We report the defect formation energy and density of states near the Fermi level of 9 point defects in crystals that contain hafnium, calculated at the PBE level with CP2K.

| crystal | crystal structure | defect | defect formation energy (eV) | DOS within 0.4 eV of the Fermi level (states/eV per atom) |
|---|---|---|---|---|
| HfTaC2 | R-3m | Ta vacancy, cell of 31 atoms | 5.94 | 0.23 |
| HfWN2 | P-6 | W-on-Hf antisite (6-fold site), cell of 36 atoms | 4.58 | 0.27 |
| Hf4TiCN4 | R3m | C interstitial, cell of 31 atoms | 3.64 | 0.28 |
| Hf2TiCN2 | P3m1 | N vacancy (site 1 of 4), cell of 35 atoms | 3.07 | 0.30 |
| Hf2CuSb3 | P-4m2 | Sb vacancy (8-fold site), cell of 23 atoms | 3.02 | 0.55 |
| Hf2TiN3 | P-3m1 | Hf vacancy (site 1 of 2), cell of 47 atoms | 2.49 | 0.32 |
| HfTi2NbN4 | P3m1 | Hf vacancy, cell of 31 atoms | 2.49 | 0.30 |
| HfNbCN | R3m | C-on-N antisite, cell of 28 atoms | 1.29 | 0.31 |
| Hf7TiC4N4 | Pmm2 | N-on-C antisite (next to 4 Hf and 2 Ti), cell of 32 atoms | −1.37 | 0.21 |

At the two ends of the density of states near the Fermi level range sit the Sb vacancy in Hf2CuSb3, with 0.55 states/eV per atom, and the N-on-C antisite in Hf7TiC4N4, with 0.21 states/eV per atom. We find no clear connection between the defect formation energy and the density of states near the Fermi level in this set. The 5 crystals that contain carbon have a mean density of states near the Fermi level of 0.27 states/eV per atom, compared with 0.36 states/eV per atom for the rest. For the N vacancy in Hf2TiCN2 and the Sb vacancy in Hf2CuSb3, the defect formation energy is almost the same (3.07 eV and 3.02 eV), while the density of states near the Fermi level differs markedly (0.30 states/eV per atom and 0.55 states/eV per atom).